Young's modulus, minimum optical phonon frequency and maximum zone-centre phonon frequency without LO shift across crystals of space group Cm

This table holds calculated values of Young's modulus, minimum optical phonon frequency and maximum zone-centre phonon frequency without LO shift for 18 crystals of space group Cm. The calculations used Stillinger-Weber and were run in LAMMPS.

| crystal | Young's modulus (GPa) | min. optical phonon at Γ (cm⁻¹) | max. phonon at Γ, no LO shift (cm⁻¹) |
|---|---|---|---|
| CdHg2S3 | 76.87 | 65.02 | 362.8 |
| ZnCd2Hg3Te6 | 45.61 | 44.57 | 250.6 |
| Hg3SeS2 | 59.59 | 47.97 | 342.4 |
| Cd4TeS3 | 83.89 | 74.38 | 367.4 |
| Zn5Cd5Se8S2 | 82.42 | 42.26 | 419.3 |
| ZnCdHg2S4 | 70.44 | 62.27 | 423.2 |
| ZnCd2Te3 | 53.78 | 45.75 | 258.7 |
| Zn4TeS3 | 88.94 | 83.35 | 441.8 |
| Cd6Te3SeS2 | 66.44 | 57.27 | 353.9 |
| Zn2CdHgS4 | 87.57 | 74.59 | 449.6 |
| Zn2HgSeS2 | 76.72 | 77.68 | 444.7 |
| Hg4TeS3 | 54.63 | 46.13 | 339.8 |
| Cd7Te5SeS | 59.25 | 50.74 | 341.1 |
| Zn3Te2S | 85.52 | 75.98 | 417.4 |
| Cd7HgTe8 | 50.08 | 49.07 | 202.0 |
| ZnCdHgTe3 | 47.30 | 53.61 | 259.3 |
| Cd6HgTe6Se | 52.55 | 43.17 | 230.8 |
| ZnCd5SeS5 | 97.14 | 82.86 | 420.4 |

The table shows a tendency for the maximum zone-centre phonon frequency without LO shift to rise along with the Young's modulus. Compare Cd4TeS3 and ZnCdHg2S4: the Young's modulus is 83.89 GPa for Cd4TeS3 and 70.44 GPa for ZnCdHg2S4, while the maximum zone-centre phonon frequency without LO shift is 367.4 cm⁻¹ and 423.2 cm⁻¹. Against the tendency, the maximum zone-centre phonon frequency without LO shift of Cd4TeS3 is lower.